The values of density and lattice parameter a below were calculated, not measured. They cover 10 crystals of space group P-6m2 and were obtained with RPBE in GPAW.

```
crystal,density (g/cm³),a (Å)
Cu2SnBi,8.8,4.36
Cu2AgSn,7.7,4.22
Ti4GaBiC2,6.7,3.21
Ni2SeS,6.4,3.60
AlGaIn2O6,5.9,3.37
Al6CoPt,5.6,4.30
Al6CoAu,5.3,4.36
Al6CoRh,4.4,4.25
Al6CoAg,4.1,4.36
SiGe,3.7,3.99
```

Cu2AgSn and Al6CoRh have nearly the same lattice parameter a, 4.22 Å and 4.25 Å. Their density differs clearly: 7.7 g/cm³ against 4.4 g/cm³. Between the lattice parameter a and the density, this table shows no clear connection. Averaged over the 4 crystals that contain cobalt, the lattice parameter a is 4.32 Å. The remaining crystals give 3.79 Å.